### Crystals that contain phosphorus compared by volume per atom and formation energy

The table below lists the volume per atom and formation energy of 11 crystals that contain phosphorus, calculated with PET-OMat-S+D3(BJ) in UPET 0.3.1.

```
crystal,structure,volume per atom (Å³),formation energy (eV/atom)
AlTlAsP,P3m1,24.927,-0.069
In5As3P2,C2,27.320,-0.171
Al2In5As6P,Imm2,26.349,-0.224
B2PN,C2/m,11.673,-0.258
GaInP2,Pmn2_1,22.707,-0.282
BiPN2Cl4,Cm,25.375,-0.338
AlGa4P5,R3m,20.186,-0.441
Al4As3P,Cm,22.107,-0.443
LiZnPS4,I-4,20.507,-0.761
ZrPI,P3m1,26.671,-0.943
Ca4Cd4As3PCl4,P-6m2,27.799,-1.128
```

No crystal here exceeds AlTlAsP in formation energy, and none falls below Ca4Cd4As3PCl4, whose value of -1.128 eV/atom compares with -0.069 eV/atom for AlTlAsP. Within this table there is no discernible connection between the formation energy and the volume per atom. A mean formation energy of -0.226 eV/atom is found for the 3 crystals that contain indium, compared with -0.548 eV/atom for all other entries.

Whether every one of these crystals can be synthesised is not something these calculations reveal, and some are known only as hypothetical structures.